The entries of the following table give the surface energy and mean nearest-neighbour distance of 10 films with (11-20) faces, as computed with PET-OMat-S in UPET 0.3.1.

```
crystal           crystal structure   film  surface energy (J/m²)  mean nearest-neighbour distance (Å)
Rb2PdC2(11-20)                P-3m1  5.5 Å                   0.18                               2.0978
CdS(11-20)                 wurtzite  4.1 Å                   0.27                               2.4859
Al2InSb3(11-20)                P3m1  9.0 Å                   0.45                               2.7135
Al2SbAs(11-20)                 P3m1  4.2 Å                   0.45                               2.4777
BaHfAs2(11-20)                 R-3m  8.0 Å                   0.62                               2.7763
NiAg(11-20)                 WC type  5.4 Å                   1.17                               2.4911
HfMoN2(11-20)                 P-6m2  4.5 Å                   1.19                               2.0397
AlBPN(11-20)                   P3m1  6.3 Å                   1.23                               1.7015
LaRu3SiSb(11-20)              P-6m2  5.7 Å                   1.28                               2.5673
RhRu(11-20)                    R-3m  5.3 Å                   2.62                               2.5723
```

The mean nearest-neighbour distance and the surface energy do not appear to be related in any consistent way for these crystals. The mean nearest-neighbour distance ranges from 1.7015 Å for AlBPN(11-20) to 2.7763 Å for BaHfAs2(11-20). LaRu3SiSb(11-20) and RhRu(11-20) have almost the same mean nearest-neighbour distance, 2.5673 Å and 2.5723 Å, yet their values of the surface energy differ clearly, at 1.28 J/m² and 2.62 J/m².